Calculated volume per atom, band gap and formation energy of crystals that contain zinc

I ran PBE calculations in VASP 6.6.1 for 15 crystals that contain zinc, and the table gives the resulting volume per atom, band gap and formation energy.

```
crystal       structure  volume per atom (Å³)  band gap (eV)  formation energy (eV/atom)
MgZn3O4              Pc                12.332          1.173                      −1.738
ZnNi2Cu         Heusler                11.718          0.000                      −0.118
Mg7ZnS8            P3m1                22.683          3.115                      −1.344
Zn2CoAu          P4/mmm                13.955          0.000                      −0.082
ZnRuB4             Pmm2                 9.219          0.000                       0.193
ZnCd2NiSe4           Pm                25.610          0.000                      −0.428
ZrZnB2O6            R-3                10.261          4.042                      −2.506
Zn5SnS6            P3m1                21.933          0.478                      −0.676
ScZn3InO6           R3m                12.920          1.279                      −1.898
LiLa2ZnTl2        P-6m2                26.782          0.000                      −0.322
Zn2Al2GaInO8         Cm                11.095          1.760                      −2.044
ZnCd3Se3S            Pm                27.173          0.662                      −0.640
Zn2SeS             Ima2                21.846          1.417                      −0.744
Zn3Au             Fm-3m                15.596          0.000                      −0.081
Na2ZnSe2           Ibam                24.515          1.802                      −0.936
```

Of the crystals listed, ZnCd3Se3S has the largest volume per atom, at 27.173 Å³, while ZnRuB4 has the smallest, at 9.219 Å³. In this set of crystals, the formation energy and the volume per atom do not appear to be related in any clear way. The 4 crystals that contain selenium have a mean volume per atom of 24.786 Å³, against 15.318 Å³ for the others.